The density, formation energy and volume per atom shown here for 11 crystals of space group P4/nmm that contain germanium come from PET-OMat-S calculations run in UPET 0.3.1. No calculation is needed for the mean atomic mass, since the formula fixes it.

| crystal | density (g/cm³) | formation energy (eV/atom) | volume per atom (Å³) | mean atomic mass (u) |
|---|---|---|---|---|
| GeTe | 6.2 | −0.0800 | 27.005 | 100.1 |
| NbGeSb | 8.1 | −0.3339 | 19.513 | 95.8 |
| WSiGe | 10.8 | −0.1195 | 14.567 | 94.9 |
| NbPdGe | 8.8 | −0.2898 | 17.124 | 90.7 |
| NiPdGe | 9.5 | −0.4572 | 13.834 | 79.2 |
| ZrCuGe2 | 7.4 | −0.4857 | 16.735 | 75.0 |
| YTiGe | 5.5 | −0.7231 | 21.061 | 69.8 |
| TiGe | 6.0 | −0.4219 | 16.570 | 60.2 |
| TiVGe | 6.2 | −0.5680 | 15.218 | 57.1 |
| KAlGe | 2.9 | −0.2043 | 26.235 | 46.2 |
| NaAlGe | 3.1 | −0.2026 | 21.764 | 40.9 |

The density and the volume per atom mostly move in opposite directions, so a higher density usually means a smaller volume per atom. Compare NbGeSb with TiGe. Although the density of NbGeSb is higher (8.1 g/cm³ against 6.0 g/cm³), its volume per atom is larger, at 19.513 Å³ against 16.570 Å³. Why is NbGeSb denser than TiGe when its volume per atom is larger? Its mean atomic mass is 95.8 u, against 60.2 u for TiGe. Density is that mass divided by the volume per atom, so the heavier atoms decide it. The volume per atom ranges from 13.834 Å³ for NiPdGe up to 27.005 Å³ for GeTe.